The following table gives calculated values for the density, formation energy and volume per atom of 13 crystals that contain germanium. The calculations were carried out in VASP with r2SCAN. The mean atomic mass is included for comparison. It is fixed by the formula and is not a computed result. Whether all of these crystals can be made is a question that calculations of this kind do not answer. Some of them exist only on paper.

```
crystal,structure,mean atomic mass (u),density (g/cm³),formation energy (eV/atom),volume per atom (Å³)
Si8GeSnC6,Pm,30.5,4.0,0.17,12.74
ZrGeN2,P-6m2,48.0,6.2,-0.41,12.78
ZrGe2SnO6,P4/mmm,45.1,5.6,-1.66,13.43
GeO2,P6_422,34.9,3.5,-1.71,16.42
YTaSiGe,Pc,92.6,8.4,-0.48,18.37
Si2Ge,Imm2,42.9,3.4,0.01,20.89
SiGe2,C2/m,57.8,4.4,0.01,21.81
GeSn,NiAs type,95.7,6.6,0.30,24.25
Ge2PbSe3,Immm,98.2,6.6,-0.28,24.71
BaGe3,R-3m,88.8,5.8,-0.28,25.38
Ge5Pb,I-4m2,95.1,6.2,0.13,25.62
Sc4GeSnTe8,C222,99.4,5.5,-0.97,30.19
Ag2GePbTe4,Ama2,125.7,6.6,-0.17,31.73
```

In most cases, a crystal whose mean atomic mass is higher also has a volume per atom that is larger. Not every crystal fits this picture. For ZrGeN2 the mean atomic mass is 48.0 u, which is higher than the 34.9 u of GeO2, but for GeO2 the volume per atom is 16.42 Å³, and that of ZrGeN2, 12.78 Å³, is smaller. One more exception can be observed. Here YTaSiGe shows a higher mean atomic mass than SiGe2, with 92.6 u against 57.8 u, while the volume per atom of YTaSiGe (18.37 Å³) is smaller than that of SiGe2 (21.81 Å³).